# Survey of band gaps across crystals that contain silicon

The table below gives the band gaps of 15 crystals that contain silicon, calculated with HSE06 in VASP 6.6.1. Each structure had already been relaxed with LDA, and these calculations were performed on the resulting geometries. The mean atomic mass listed here requires no calculation beyond averaging the atomic masses in the formula.

```json
[
  {"crystal": "SiGe", "structure": "Imm2", "mean atomic mass (u)": 50, "band gap (eV)": 1.027},
  {"crystal": "Si2SnO6", "structure": "C222", "mean atomic mass (u)": 30, "band gap (eV)": 5.363},
  {"crystal": "Si4GeSn5", "structure": "Imm2", "mean atomic mass (u)": 78, "band gap (eV)": 0.957},
  {"crystal": "SiGeN2O", "structure": "P2_1", "mean atomic mass (u)": 29, "band gap (eV)": 5.686},
  {"crystal": "Au2HgSiTe4", "structure": "I-42m", "mean atomic mass (u)": 142, "band gap (eV)": 0.000},
  {"crystal": "MoSi2", "structure": "P6_222", "mean atomic mass (u)": 51, "band gap (eV)": 0.554},
  {"crystal": "Si3GeO8", "structure": "C2/m", "mean atomic mass (u)": 24, "band gap (eV)": 6.282},
  {"crystal": "SiGeO4", "structure": "F-43m", "mean atomic mass (u)": 27, "band gap (eV)": 6.416},
  {"crystal": "Ca4SiIBr3", "structure": "P-43m", "mean atomic mass (u)": 62, "band gap (eV)": 1.077},
  {"crystal": "ZrSiS", "structure": "P4/nmm", "mean atomic mass (u)": 50, "band gap (eV)": 0.000},
  {"crystal": "HfSi3O8", "structure": "C2/m", "mean atomic mass (u)": 33, "band gap (eV)": 5.360},
  {"crystal": "SiGeSn2Te8", "structure": "P-42m", "mean atomic mass (u)": 113, "band gap (eV)": 0.000},
  {"crystal": "Ca4SiI4", "structure": "P-43m", "mean atomic mass (u)": 77, "band gap (eV)": 1.131},
  {"crystal": "Si2GeO6", "structure": "C222", "mean atomic mass (u)": 25, "band gap (eV)": 6.554},
  {"crystal": "TiSi2O6", "structure": "C222", "mean atomic mass (u)": 22, "band gap (eV)": 6.153}
]
```

There is a general tendency for the mean atomic mass to be lower where the band gap is larger, although the pattern is not strict. One departure from the trend involves Ca4SiI4 and ZrSiS. The band gap is 1.131 eV for Ca4SiI4 and 0.000 eV for ZrSiS, whereas the mean atomic mass is 77 u and 50 u respectively, so the mean atomic mass of Ca4SiI4 is higher despite its larger band gap. SiGeO4 and TiSi2O6 also run against the tendency, in that the larger band gap belongs to SiGeO4 (6.416 eV, against 6.153 eV for TiSi2O6), while the mean atomic mass of SiGeO4, 27 u, is higher than the 22 u found for TiSi2O6.